**Minimum direct gaps in crystals of space group P6_3/mmc that contain oxygen**

We calculated the minimum direct gaps of 11 crystals of space group P6_3/mmc that contain oxygen. The method was mBJ. The program was VASP. The results are collected in the table below. All structures had been relaxed in advance. That relaxation used PBEsol, a different method. One column is different from the others. The mean atomic mass comes from the formula, not from the calculations.

| crystal | minimum direct gap (eV) | mean atomic mass (u) |
|---|---|---|
| CO2 | 4.821 | 14.7 |
| GaAgO2 | 3.182 | 52.4 |
| Cs3AgO | 2.061 | 104.5 |
| YScO3 | 4.644 | 36.4 |
| AlCuO2 | 3.213 | 30.6 |
| MgO | 4.977 | 20.2 |
| InCuO2 | 1.625 | 52.6 |
| ScAgO2 | 3.782 | 46.2 |
| GaCuO2 | 2.558 | 41.3 |
| KLiO2 | 5.615 | 19.5 |
| Cs3CuO | 2.046 | 95.7 |

Let us start with the minimum direct gap. KLiO2 has the largest minimum direct gap in the table, at 5.615 eV. InCuO2 has the smallest, at 1.625 eV. The minimum direct gap and the mean atomic mass tend to move in opposite directions. Where the minimum direct gap is larger, the mean atomic mass is usually lower. A few crystals may not follow this. Not every crystal follows this trend. Compare Cs3AgO with InCuO2. Cs3AgO has the larger minimum direct gap of the two, 2.061 eV against 1.625 eV. Yet its mean atomic mass is higher, 104.5 u against 52.6 u. In AlCuO2 3.213 eV, GaCuO2 2.558 eV, InCuO2 1.625 eV, the other elements stay the same. Only one element moves down a group. The minimum direct gap goes down at every step of this series.